The table lists the density, volume per atom, effective electron mass and minimum direct gap of 10 crystals that contain calcium, calculated with PBE in CP2K 2026.2.

\begin{tabular}{lrrrr}
\hline
crystal & density (g/cm³) & volume per atom (Å³) & electron mass (mₑ) & minimum direct gap (eV) \\
\hline
Ba3CaBr8 (Pm-3m) & 4.06 & 37.200 & 0.465 & 3.82 \\
KCaF3 (cubic perovskite) & 2.52 & 17.965 & 0.571 & 6.31 \\
Ca2NF (P-3m1) & 2.91 & 16.128 & 0.366 & 1.59 \\
CaTi2ZnO6 (P4/mmm) & 4.27 & 11.568 & 0.389 & 1.06 \\
CaZrMoO6 (P312) & 4.30 & 13.857 & 2.008 & 2.75 \\
Ca2TiGeO6 (P4/mmm) & 4.32 & 11.393 & 0.419 & 2.41 \\
CaPb3Se2S2 (R-3m) & 6.58 & 27.896 & 0.176 & 0.73 \\
RbCaInP2 (P-4m2) & 2.84 & 35.389 & 0.211 & 0.83 \\
CaCuF3 (P2/m) & 2.89 & 18.482 & 0.993 & 2.35 \\
CaHfMoO6 (P312) & 5.55 & 13.644 & 1.729 & 2.72 \\
\hline
\end{tabular}

As a tendency, the minimum direct gap is larger where the effective electron mass is larger. Compare CaZrMoO6 and KCaF3: CaZrMoO6 has the larger effective electron mass (2.008 mₑ, 0.571 mₑ), but the smaller minimum direct gap (2.75 eV, 6.31 eV). The largest minimum direct gap belongs to KCaF3, at 6.31 eV, and the smallest minimum direct gap to CaPb3Se2S2, at 0.73 eV. Calculations of this kind do not establish that all these crystals can be made, and some are known only on paper.